Calculations with PBEsol in Quantum ESPRESSO provide the density of states near the Fermi level, mean nearest-neighbour distance and density of the 7 crystals that contain nickel shown in the table below. Unlike the other quantities, the mean atomic mass is not calculated but derived from the chemical formula.

```
crystal            structure  DOS within 0.2 eV of the Fermi level (states/eV per atom)  mean nearest-neighbour distance (Å)  density (g/cm³)  mean atomic mass (u)
LaNiO3      cubic perovskite                                                       0.28                                2.049             7.53                  49.1
NiPt2Ru               P4/mmm                                                       1.53                                2.669            16.92                 137.5
HfTi2NiSi4                Pm                                                       0.54                                2.415             6.25                  55.7
V2Ni            antifluorite                                                       1.81                                2.387             6.37                  53.5
NiPdSi2                 P4mm                                                       0.28                                2.357             7.24                  55.3
TiInNi2              Heusler                                                       0.86                                2.611             8.49                  70.0
NiRu2Mo                P-6m2                                                       1.34                                2.581            11.20                  89.2
```

As a rule, though with some exceptions, the crystals with a larger mean nearest-neighbour distance are also those with a higher mean atomic mass. One departure concerns V2Ni and NiPdSi2. With a mean nearest-neighbour distance of 2.387 Å, V2Ni exceeds NiPdSi2 (2.357 Å), while its mean atomic mass, at 53.5 u, is lower than that of NiPdSi2, at 55.3 u. Within this set, the largest mean nearest-neighbour distance belongs to NiPt2Ru (2.669 Å), while the smallest mean nearest-neighbour distance is found for LaNiO3 (2.049 Å).